Calculated Drude plasma energy and volume per atom of crystals that contain copper

Calculations with PBEsol in VASP were carried out for 7 crystals that contain copper, and the resulting Drude plasma energy and volume per atom are tabulated below.

| crystal | structure | Drude plasma energy (eV) | volume per atom (Å³) |
|---|---|---|---|
| SrCuO2 | P4/mmm | 4.102 | 13.0 |
| MgCuBi | half-Heusler | 3.863 | 21.2 |
| Cu2AgPt | R3m | 7.192 | 13.7 |
| Cu2AgPt | C2/m | 6.284 | 13.8 |
| CuRh | Pmmn | 5.081 | 12.6 |
| CuMo | P4/nmm | 5.085 | 13.7 |
| CaCu2Ge2 | I4/mmm | 6.006 | 16.9 |

The volume per atom and the Drude plasma energy appear to vary independently of each other in this set. At one end of the range lies MgCuBi, whose volume per atom of 21.2 Å³ is the largest in the table. At the other end lies CuRh, with 12.6 Å³.